Calculated density of states near the Fermi level, work function and surface energy for films with (11-20) faces

This table holds density of states near the Fermi level, work function and surface energy for 11 films with (11-20) faces. The values come from PBEsol calculations run in Quantum ESPRESSO 7.5.

```
crystal	crystal structure	film	DOS within 0.2 eV of the Fermi level (states/eV per atom)	work function (eV)	surface energy (J/m²)
Si2GeC(11-20)	P3m1	5.2 Å	0.21	4.7	0.767
CdGeP2(11-20)	R3m	6.0 Å	0.35	5.2	0.522
HfMoN2(11-20)	P-6m2	8.8 Å	0.44	4.1	2.379
HfTaN2(11-20)	P-6m2	9.0 Å	0.49	4.2	2.716
IrRuSi4(11-20)	R-3m	5.7 Å	0.50	4.8	1.566
NiGe(11-20)	R-3m	9.8 Å	0.58	4.7	0.957
HfNbC2(11-20)	P-6m2	6.4 Å	0.62	3.7	3.659
AuPt(11-20)	WC type	8.3 Å	0.80	5.3	1.717
FeNi(11-20)	WC type	4.9 Å	0.94	4.4	2.631
ZrTiC(11-20)	R3m	4.8 Å	1.09	3.2	2.769
CoAg(11-20)	WC type	9.3 Å	1.18	4.3	1.170
```

No crystal here exceeds the work function of AuPt(11-20), which is 5.3 eV, and none falls below that of ZrTiC(11-20), which is 3.2 eV. In most pairs, the crystal with the higher surface energy has the smaller work function. An exception appears with AuPt(11-20) (surface energy 1.717 J/m², work function 5.3 eV) and Si2GeC(11-20) (surface energy 0.767 J/m², work function 4.7 eV): the crystal with the higher surface energy, AuPt(11-20), has the larger work function. With a surface energy of 2.716 J/m² for HfTaN2(11-20) and 2.769 J/m² for ZrTiC(11-20), the two are close in surface energy. Their work functions, 4.2 eV and 3.2 eV, are clearly apart.